# Results for films that contain silicon: minimum direct gap, ionisation energy and electron affinity

Calculations with PBEsol in VASP give the minimum direct gap, ionisation energy and electron affinity for each of the 7 films that contain silicon in the table.

```
crystal         crystal structure              film  minimum direct gap (eV)  ionisation energy (eV)  electron affinity (eV)
CaMgSi(010)                  Pnma             8.8 Å                     0.36                     3.3                     3.0
TaSi3C4(11-20)               P3m1             6.3 Å                     0.51                     4.7                     4.2
SiGe5(010)                   Imm2   6.0 Å, H-capped                     1.43                     4.7                     3.4
Si2GeC(11-20)                P3m1             7.0 Å                     0.42                     4.7                     4.4
SiC(110)              zinc blende  10.8 Å, H-capped                     1.78                     5.1                     3.4
MgSiAs2(110)                I-42d             6.3 Å                     0.38                     5.1                     4.7
CdSiN2(11-20)                 R3m             6.3 Å                     0.79                     5.3                     4.6
```

The electron affinity ranges from 3.0 eV for CaMgSi(010) to 4.7 eV for MgSiAs2(110). There is a general trend in the table. When the electron affinity is larger, the ionisation energy is in most cases higher as well. Compare Si2GeC(11-20) with SiC(110): the electron affinity is larger for Si2GeC(11-20) (4.4 eV) than for SiC(110) (3.4 eV), while the ionisation energy of Si2GeC(11-20) (4.7 eV) is lower than that of SiC(110) (5.1 eV). This is an exception to the tendency.